For 10 crystals that contain silicon, we calculated the net spin moments per atom with SCAN, using VASP 6.6.1, and gathered the results in the table. For the geometry, an earlier relaxation with PBEsol was used. Mean atomic masses need no calculations of this kind, since the formula fixes them.

```
crystal,structure,net moment per atom (μB),mean atomic mass (u)
Co2SiGe,Pmn2_1,0.26,54.6
Sc2MnSiN4,P-6m2,0.59,28.6
NbMnSi2Pb2,C2/m,0.58,103.1
Co2SiGe,P2_1/m,0.24,54.6
ZrHfCo2Ni2Si4,C222,0.24,61.7
EuSiSb2,P3m1,1.98,105.9
EuRh2Si2,I4/mmm,1.38,82.8
VNi2Pd3Si3,Amm2,0.25,63.5
Ti3Co3SiGe2,P-62m,0.15,54.9
Fe3Co6Si2Ge,P-3m1,1.50,54.2
```

In this set, the net spin moment per atom does not follow the mean atomic mass in any obvious way. A similar mean atomic mass does not guarantee a similar net spin moment per atom. Ti3Co3SiGe2 and Fe3Co6Si2Ge are close in mean atomic mass (54.9 u and 54.2 u) yet differ clearly in net spin moment per atom (0.15 μB and 1.50 μB).